## Computed maximum atomic spin moment and Fermi velocity of crystals of space group F-43m that contain cobalt

Scope: 8 crystals of space group F-43m that contain cobalt. Quantities: maximum atomic spin moment and Fermi velocity. All were calculated with LDA in VASP 6.6.1. Caveat: a calculated result does not mean the crystal can be made. Some of these crystals exist only on paper.

| crystal | max. spin moment of an atom (μB) | mean Fermi velocity (×10⁵ m/s) |
|---|---|---|
| VAlFeCo | 0.42 | 1.623 |
| FeCoIrSi | 2.49 | 1.944 |
| FeCoRhSi | 2.59 | 1.861 |
| Co2NiSn | 1.25 | 1.740 |
| FeCoRuSi | 2.63 | 2.439 |
| MnFeCoSi | 2.22 | 1.527 |
| MnCoAgSn | 3.26 | 3.490 |
| CoCuAgSn | 0.00 | 4.723 |

The maximum atomic spin moment of MnCoAgSn is the largest in the set (3.26 μB). The maximum atomic spin moment of CoCuAgSn is the smallest (0.00 μB). In this table the maximum atomic spin moment and the Fermi velocity show no clear relation.